Maximum gap near the Fermi level and maximum shift of a host atom for a set of point defects in crystals that contain sodium

Below are 10 point defects in crystals that contain sodium with their maximum gap near the Fermi level and maximum shift of a host atom, all computed with PBE using Quantum ESPRESSO.

| crystal | crystal structure | defect | max. gap near the Fermi level (eV) | max. shift of a host atom (Å) |
|---|---|---|---|---|
| Na2LiF3 | P-3m1 | F vacancy (next to 3 Li and 3 Na), cell of 23 atoms | 5.28 | 0.15 |
| Na3HfF8 | Cmcm | H interstitial, cell of 25 atoms | 5.24 | 0.53 |
| NaCl | rock salt | O interstitial, cell of 33 atoms | 3.43 | 0.64 |
| Rb3NaMg4F12 | Im-3m | H interstitial, cell of 41 atoms | 3.32 | 0.73 |
| NaLiNb2O6 | R3 | Li-on-Na antisite, cell of 40 atoms | 3.31 | 0.12 |
| NaLiO | P6_3/mmc | Na vacancy, cell of 23 atoms | 2.97 | 0.26 |
| NaBr | rock salt | O interstitial, cell of 33 atoms | 2.86 | 0.68 |
| Na2HgO2 | I4/mmm | Na-on-Hg antisite, cell of 25 atoms | 1.65 | 0.15 |
| Na4CuAuP2 | C2/m | P vacancy, cell of 31 atoms | 0.58 | 0.20 |
| NaCrSe2 | R-3m | Cr vacancy, cell of 27 atoms | 0.58 | 0.18 |

Mean maximum gap near the Fermi level: 4.61 eV for the 3 crystals that contain fluorine, 2.20 eV for the remaining ones. No consistent trend links maximum shift of a host atom and maximum gap near the Fermi level in these data.